# Calculated volume per atom, effective hole mass and effective electron mass of crystals of space group Imm2

For 10 crystals of space group Imm2, the volume per atom, effective hole mass and effective electron mass were calculated with PBE using VASP, and the results are collected in the table below.

| crystal | volume per atom (Å³) | hole mass (mₑ) | electron mass (mₑ) |
|---|---|---|---|
| ZnCd2TeSe2 | 29.67 | 0.1 | 0.1 |
| Zn3Cd4Te7 | 33.24 | 0.2 | 0.1 |
| AlGa2SbP2 | 23.70 | 0.2 | 0.1 |
| BeCd2O3 | 12.87 | 0.3 | 0.2 |
| Al4GaIn2N7 | 12.18 | 0.5 | 0.2 |
| Si5Sn | 22.60 | 0.2 | 0.3 |
| Mg4Zn3O7 | 9.86 | 2.2 | 0.3 |
| Mg2Zn2SiGeO8 | 10.22 | 1.2 | 0.3 |
| ZrTi2SnO8 | 11.79 | 2.1 | 0.8 |
| BaSi6N8 | 12.22 | 1.8 | 1.0 |

The volume per atom ranges from 9.86 Å³ for Mg4Zn3O7 to 33.24 Å³ for Zn3Cd4Te7. As a rule, though not in every case, the volume per atom is smaller where the effective hole mass is larger.

For Zn3Cd4Te7 and ZnCd2TeSe2 the pattern is reversed: Zn3Cd4Te7 has the larger effective hole mass (0.2 mₑ vs 0.1 mₑ) but the larger volume per atom (33.24 Å³ vs 29.67 Å³). The 4 crystals that contain oxygen have a mean volume per atom of 11.18 Å³, compared with 22.27 Å³ for the rest.